## Reading a table of mean nearest-neighbour distance and formation energy for crystals that contain aluminium

We calculated the mean nearest-neighbour distance and formation energy of 9 crystals that contain aluminium with SevenNet-l3i5, running the calculations in SevenNet 0.13.0. The table gathers the results.

| crystal | structure | mean nearest-neighbour distance (Å) | formation energy (eV/atom) |
|---|---|---|---|
| Al3Ag | Cmmm | 2.7788 | 0.03 |
| AlGaCu2S4 | I-4 | 2.2941 | -0.71 |
| V6AlSb | Pm-3 | 2.4423 | -0.17 |
| NbAlPb2O6 | Fm-3m | 2.1256 | -2.09 |
| TaAlSn2O6 | P4/mmm | 2.0901 | -2.13 |
| Al3InN4 | C2/m | 2.0383 | -0.72 |
| Y2ScAlInN5 | Imm2 | 2.2510 | -1.13 |
| SrZrAl2O6 | R32 | 1.9735 | -2.97 |
| Al4NiCu2Ir | Pmm2 | 2.5217 | -0.56 |

In this table, formation energy and mean nearest-neighbour distance tend to move in the same direction, with a higher formation energy in most cases pairing with a larger mean nearest-neighbour distance. Not every pair follows this rule. Al3InN4 has a higher formation energy than NbAlPb2O6 (-0.72 eV/atom against -2.09 eV/atom), yet its mean nearest-neighbour distance is smaller: 2.0383 Å against 2.1256 Å. Splitting the table helps here. Crystals that contain oxygen, 3 in all, average -2.40 eV/atom in formation energy, and the rest average -0.54 eV/atom. The highest formation energy belongs to Al3Ag (0.03 eV/atom), the lowest to SrZrAl2O6 (-2.97 eV/atom).